## Crystals that contain tungsten and their density and maximum zone-centre phonon frequency without LO shift

The table below lists the density and maximum zone-centre phonon frequency without LO shift of 9 crystals that contain tungsten, calculated with SevenNet-l3i5 in SevenNet 0.13.0. No calculation is needed for the mean atomic mass, which is determined by the formula.

| crystal | structure | density (g/cm³) | mean atomic mass (u) | max. phonon at Γ, no LO shift (cm⁻¹) |
|---|---|---|---|---|
| PtW | Pmma | 20.23 | 189.46 | 182.93 |
| TiW | CsCl type | 12.07 | 115.85 | 214.43 |
| CoNiW2 | Pmmm | 15.36 | 121.33 | 244.50 |
| HfTiW2Si4 | Pmm2 | 9.32 | 88.30 | 386.13 |
| TaWC2 | P4/mmm | 14.77 | 97.20 | 440.62 |
| WSi2 | I4/mmm | 9.70 | 80.00 | 487.06 |
| ZrWN2 | P-6 | 10.53 | 75.77 | 663.35 |
| WSnO5 | I4mm | 4.71 | 54.65 | 964.00 |
| WMoO6 | P4/n | 5.41 | 46.97 | 975.00 |

On the whole, the mean atomic mass runs against the maximum zone-centre phonon frequency without LO shift, with a higher maximum zone-centre phonon frequency without LO shift usually accompanied by a lower mean atomic mass. Compared with TiW, CoNiW2 has the higher maximum zone-centre phonon frequency without LO shift (244.50 cm⁻¹ against 214.43 cm⁻¹), but its mean atomic mass, 121.33 u, is higher than the 115.85 u of TiW. At 975.00 cm⁻¹, the maximum zone-centre phonon frequency without LO shift of WMoO6 is the highest in the table, while PtW has the lowest, 182.93 cm⁻¹.